### Volume per atom and density of crystals of space group Pm-3m

Below are 15 crystals of space group Pm-3m with their volume per atom and density. The values come from PBEsol+D3(BJ) calculations run in GPAW 26.7.0. The mean atomic mass is given for reference. It is derived from the formula, not computed.

\begin{tabular}{lrrr}
\hline
crystal & volume per atom (Å³) & mean atomic mass (u) & density (g/cm³) \\
\hline
Na3ClO & 17.143 & 24.08 & 2.33 \\
Ca3BiN & 21.857 & 68.64 & 5.21 \\
Se & 20.896 & 78.97 & 6.28 \\
CeB6 & 9.583 & 29.28 & 5.07 \\
Cu3IO & 13.956 & 66.71 & 7.94 \\
Bi & 32.051 & 208.98 & 10.83 \\
Ga4C & 15.553 & 58.18 & 6.21 \\
S & 15.910 & 32.06 & 3.35 \\
Ca3AuN & 20.843 & 66.24 & 5.28 \\
Ag3IO & 18.111 & 93.30 & 8.55 \\
Sr4Te3S & 32.511 & 95.67 & 4.89 \\
Sb & 27.286 & 121.76 & 7.41 \\
Sn & 26.682 & 118.71 & 7.39 \\
LaB6 & 9.870 & 29.11 & 4.90 \\
Sr4TeS3 & 28.146 & 71.78 & 4.23 \\
\hline
\end{tabular}

The volume per atom mostly follows the mean atomic mass. A higher mean atomic mass usually comes with a larger volume per atom. Cu3IO and Na3ClO go against this. Although Cu3IO has the higher mean atomic mass of the two (66.71 u and 24.08 u), its volume per atom of 13.956 Å³ is smaller than the 17.143 Å³ of Na3ClO. The volume per atom is largest for Sr4Te3S, at 32.511 Å³, and smallest for CeB6, at 9.583 Å³.